# Computed shear modulus, density, elastic constant C12 and transverse speed of sound for crystals of two elements

The table lists the shear modulus, density, elastic constant C12 and transverse speed of sound of 7 crystals of two elements, calculated with PET-OMat-S in UPET 0.3.1.

<table>
<tr><th>crystal</th><th>structure</th><th>shear modulus (GPa)</th><th>density (g/cm³)</th><th>C12 (GPa)</th><th>transverse speed of sound (km/s)</th></tr>
<tr><td>LaPb3</td><td>Cu3Au type</td><td>18</td><td>10.209</td><td>34</td><td>1.320</td></tr>
<tr><td>Ti3Au</td><td>Cu3Au type</td><td>29</td><td>8.384</td><td>117</td><td>1.867</td></tr>
<tr><td>NbOs2</td><td>cubic Laves</td><td>93</td><td>16.110</td><td>258</td><td>2.405</td></tr>
<tr><td>AgS3</td><td>Im-3m</td><td>29</td><td>4.853</td><td>44</td><td>2.432</td></tr>
<tr><td>MgTe</td><td>rock salt</td><td>32</td><td>4.737</td><td>23</td><td>2.591</td></tr>
<tr><td>KH</td><td>rock salt</td><td>10</td><td>1.437</td><td>6</td><td>2.691</td></tr>
<tr><td>V3Cu</td><td>Pm-3n</td><td>71</td><td>6.907</td><td>89</td><td>3.208</td></tr>
</table>

The transverse speed of sound and the density tend to run in opposite directions: a higher transverse speed of sound usually comes with a lower density. The tendency fails for V3Cu and MgTe. Although V3Cu has the higher transverse speed of sound, 3.208 km/s against 2.591 km/s, its density of 6.907 g/cm³ is higher than the 4.737 g/cm³ of MgTe.